**Density, effective electron mass and effective hole mass of crystals that contain aluminium**

Here we give the density, effective electron mass and effective hole mass of 10 crystals that contain aluminium. The values come from PBE calculations in VASP.

| crystal | structure | density (g/cm³) | electron mass (mₑ) | hole mass (mₑ) |
|---|---|---|---|---|
| MgAl2N2 | R-3m | 3.1 | 0.32 | 0.73 |
| Sc3AlGa4S12 | R3 | 3.5 | 0.27 | 0.62 |
| AlGa2In3P6 | Pm | 4.1 | 0.09 | 0.18 |
| Al3In2As4P | Cm | 4.2 | 0.07 | 0.40 |
| Al5Ga3Sb2As6 | Cm | 4.3 | 0.05 | 0.13 |
| Al5GaSb6 | P3m1 | 4.3 | 0.06 | 0.12 |
| Al2Ga2SiO8 | Cm | 4.3 | 0.35 | 3.70 |
| AlGaCu2Te4 | I-4 | 5.4 | 0.06 | 0.15 |
| AlInO3 | R-3 | 5.8 | 0.26 | 1.94 |
| BaHfAl2O6 | R3 | 6.7 | 0.43 | 1.31 |

Knowing the density of a crystal here does not tell us much about its effective hole mass. The mean density is 5.6 g/cm³ for the 3 crystals that contain oxygen, and 4.1 g/cm³ for the rest.

Measured volumes are usually slightly smaller than those from PBE. As a result, the calculated densities are slightly too low.